Crystals of space group P-31c with their computed band gap on the k-point mesh and maximum atomic spin moment

We calculated the band gap on the k-point mesh and maximum atomic spin moment for 21 crystals of space group P-31c using r2SCAN in VASP 6.6.1, and the results are gathered in the table. The geometries used here come from an earlier relaxation with PBE+U, not with the method that produced the tabulated values. Zero stands for any gap under 0.1 eV. The mean atomic mass is not a calculated result. It follows directly from the chemical formula.

| crystal | gap on the k-point mesh (eV) | max. spin moment of an atom (μB) | mean atomic mass (u) |
|---|---|---|---|
| ZnTlCoF6 | 0.0 | 2.8 | 49.19 |
| MgNiAgF6 | 0.0 | 1.8 | 33.87 |
| CrCuPtF6 | 0.0 | 3.0 | 47.18 |
| MnCuHgF6 | 0.0 | 4.5 | 48.12 |
| LiCrAgF6 | 0.0 | 2.7 | 31.20 |
| Mn2Ag2B2O7 | 0.0 | 4.0 | 35.33 |
| SrFePdF6 | 0.0 | 4.2 | 40.43 |
| BaVCuF6 | 0.0 | 2.0 | 40.65 |
| CdFeCuF6 | 0.1 | 4.1 | 38.42 |
| MgCoAgF6 | 0.3 | 3.2 | 33.90 |
| NaNiHgF6 | 0.7 | 2.2 | 44.03 |
| SrLiNiF6 | 1.0 | 2.2 | 29.69 |
| CaLiVF6 | 1.2 | 1.9 | 23.55 |
| SrFeAgF6 | 1.6 | 4.3 | 40.59 |
| K2V2B2O7 | 1.7 | 1.8 | 24.13 |
| CaMgCoF6 | 2.0 | 2.8 | 26.37 |
| CrAgPbF6 | 2.6 | 2.9 | 53.45 |
| LiCdFeF6 | 2.8 | 4.3 | 32.13 |
| AlTlNiF6 | 2.9 | 1.8 | 44.89 |
| GaTlNiF6 | 3.0 | 1.8 | 49.64 |
| SrMgMnF6 | 3.5 | 4.6 | 31.21 |

A mean band gap on the k-point mesh of 0.0 eV is found for the 4 crystals that contain copper, against 1.4 eV for the remaining ones. In this table the band gap on the k-point mesh and the mean atomic mass show no clear relation to each other.